**Crystals of space group Amm2 that contain oxygen, band gaps**

For 6 crystals of space group Amm2 that contain oxygen I calculated the band gaps with revTPSS, running the calculations in VASP. The table lists the results. The geometries were relaxed with r2SCAN in a separate step before I ran these calculations. Unlike the other columns, the mean atomic mass needs no calculation beyond the formula.

| crystal | mean atomic mass (u) | band gap (eV) |
|---|---|---|
| Ba2NbBiO6 | 67.25 | 0.6 |
| WMoSO3 | 59.97 | 0.0 |
| WMoO5 | 51.40 | 0.0 |
| K3TaNb2O9 | 41.87 | 2.1 |
| MgZn2CdO4 | 41.43 | 0.7 |
| Na3TaNb2O9 | 38.65 | 2.2 |

As a rule, the band gap is smaller where the mean atomic mass is higher, though not in every case. Compare Ba2NbBiO6 with WMoO5. With 67.25 u against 51.40 u, Ba2NbBiO6 has a higher mean atomic mass, yet its band gap of 0.6 eV is larger than the 0.0 eV of WMoO5.